## Transverse speed of sound, formation energy and shear modulus of crystals that contain zirconium

Calculated transverse speed of sound, formation energy and shear modulus for 9 crystals that contain zirconium (MACE-MPA-0, MACE 0.3.16).

```
crystal            structure  transverse speed of sound (km/s)  formation energy (eV/atom)  shear modulus (GPa)
ZrHfTi4N6                 Pm                               4.4                     −1.7420                  137
ZrHfTi2N4             P4/mmm                               4.0                     −1.7292                  130
Zr3Hf2N5              I4/mmm                               3.6                     −1.7729                  126
Zr4NbN5                 R-3m                               4.0                     −1.5942                  115
ZrHfGeSnO8              Pmmm                               3.6                     −2.6351                   89
SrZrO3      cubic perovskite                               4.2                     −3.3514                   88
Sr2ZrHfO6               P4mm                               3.1                     −3.4375                   61
ZrHfPb2O6                R3m                               2.6                     −2.6637                   57
ZrHfTeSO2               P2_1                               1.9                     −2.2957                   29
```

Zr4NbN5 has the highest formation energy, at −1.5942 eV/atom. Sr2ZrHfO6 has the lowest, at −3.4375 eV/atom. On the whole, crystals with a higher formation energy also have a higher shear modulus, though not without exception. ZrHfTeSO2 goes against this: its formation energy is higher than that of SrZrO3 (−2.2957 eV/atom against −3.3514 eV/atom), yet its shear modulus of 29 GPa is lower than the 88 GPa of SrZrO3.